The table contains 8 crystals of space group R3m that contain carbon together with their transverse speed of sound, elastic constant C44, bulk modulus and c-axis product of resistivity and mean free path, which were calculated with PBEsol in the unnamed code.

| crystal | transverse speed of sound (km/s) | C44 (GPa) | bulk modulus (GPa) | c-axis product of resistivity and mean free path (×10⁻¹⁶ Ω m²) |
|---|---|---|---|---|
| V2GaC | 4.55 | 147.1 | 189.75 | 39.4 |
| NbVPC | 4.22 | 129.9 | 226.68 | 14.6 |
| MoGeC2 | 3.57 | 58.8 | 198.20 | 51.3 |
| TaGeC2 | 3.10 | 47.9 | 181.37 | 12.0 |
| VWC2 | 2.48 | 59.4 | 241.24 | 9.1 |
| TaMoC2 | 2.27 | 51.8 | 244.46 | 8.8 |
| HfNbC | 2.19 | 21.9 | 183.03 | 8.6 |
| HfTaC | 2.01 | 23.9 | 196.99 | 7.8 |

MoGeC2 came out with the largest c-axis product of resistivity and mean free path, 51.3 ×10⁻¹⁶ Ω m², and HfTaC with the smallest c-axis product of resistivity and mean free path, 7.8 ×10⁻¹⁶ Ω m². I found that a higher transverse speed of sound usually went together with a larger c-axis product of resistivity and mean free path. This did not hold for V2GaC and MoGeC2. The transverse speed of sound of V2GaC was higher, 4.55 km/s against 3.57 km/s, yet its c-axis product of resistivity and mean free path was smaller, 39.4 ×10⁻¹⁶ Ω m² against 51.3 ×10⁻¹⁶ Ω m².